Here we have 13 crystals of three elements. Their bulk modulus and Young's modulus were computed with PBEsol, using VASP.

| crystal | structure | bulk modulus (GPa) | Young's modulus (GPa) |
|---|---|---|---|
| Sr3Ca4La | Im-3m | 17 | 24 |
| Zn2HgSe3 | Imm2 | 61 | 61 |
| Li2CuPb | F-43m | 51 | 72 |
| MgZnSn | half-Heusler | 55 | 65 |
| TiAlN2 | I-42d | 202 | 206 |
| KAl2Ga | F-43m | 39 | 14 |
| B6SbP5 | P31m | 157 | 333 |
| KLi3I4 | Pm-3m | 18 | 26 |
| TaVB4 | Pmma | 306 | 550 |
| Cd4SO3 | Pm-3m | 121 | 123 |
| Hg4Se3S | P-43m | 53 | 40 |
| In2Ni6C | Fm-3m | 183 | 151 |
| YScSb2 | P4/mmm | 67 | 95 |

The highest bulk modulus in the table belongs to TaVB4 (306 GPa), the lowest to Sr3Ca4La (17 GPa). The bulk modulus and the Young's modulus tend to go up together: where the bulk modulus is higher, the Young's modulus is mostly higher as well. The tendency does not hold for Zn2HgSe3 and Li2CuPb. The bulk modulus is 61 GPa for Zn2HgSe3 and 51 GPa for Li2CuPb, while the Young's modulus is 61 GPa and 72 GPa respectively, so the Young's modulus of Zn2HgSe3 is lower.